### Calculated linear thermal expansion coefficient at 300 K, Poisson's ratio and minimum optical phonon frequency for crystals of space group P6_3/mmc

The following table covers 11 crystals of space group P6_3/mmc and gives their linear thermal expansion coefficient at 300 K, Poisson's ratio and minimum optical phonon frequency as calculated with PET-OMAD-S in UPET.

```
crystal  linear thermal expansion at 300 K (×10⁻⁶/K)  Poisson's ratio  min. optical phonon at Γ (cm⁻¹)
K3Bi                                              36           0.2524                            28.32
K3As                                              40           0.2894                            45.22
Pd                                                12           0.4236                            51.84
KNbO2                                             10           0.2438                            67.37
BaLiBi                                            11           0.1959                            54.68
Ag                                                18           0.3261                            59.10
GaAuO2                                             8           0.3365                            52.19
ScOs2                                              7           0.3719                            72.76
BaMg2                                             33           0.2851                            42.92
Cu                                                16           0.3435                            77.40
KHgAs                                             31           0.2500                            30.99
```

Crystals with a larger linear thermal expansion coefficient at 300 K mostly have a lower minimum optical phonon frequency. Compare Cu and GaAuO2. The linear thermal expansion coefficient at 300 K of Cu is larger, 16 ×10⁻⁶/K against 8 ×10⁻⁶/K, yet its minimum optical phonon frequency of 77.40 cm⁻¹ is higher than the 52.19 cm⁻¹ of GaAuO2. The minimum optical phonon frequency ranges from 28.32 cm⁻¹ for K3Bi up to 77.40 cm⁻¹ for Cu.